This table reports calculated minimum direct gaps for 7 crystals of space group Pnma. The calculations used optB88-vdW in SIESTA. Structural relaxation preceded the calculations and was carried out with PBEsol. The mean atomic mass is not a result of the calculations but follows directly from the chemical formula.

\begin{tabular}{lrr}
\hline
crystal & mean atomic mass (u) & minimum direct gap (eV) \\
\hline
SrZrO3 & 45 & 3.769 \\
TiO2 & 27 & 3.300 \\
CsPbBr3 & 116 & 2.942 \\
LaInO3 & 60 & 2.933 \\
SrSi2 & 48 & 0.844 \\
BaSi2 & 64 & 0.807 \\
CaSi2 & 32 & 0.583 \\
\hline
\end{tabular}

SrZrO3 has the largest minimum direct gap in the table (3.769 eV), and CaSi2 the smallest minimum direct gap (0.583 eV). Within the present data, the minimum direct gap gives no clear indication of the mean atomic mass. The mean minimum direct gap is 0.745 eV among the 3 crystals that contain silicon and 3.236 eV among the remainder.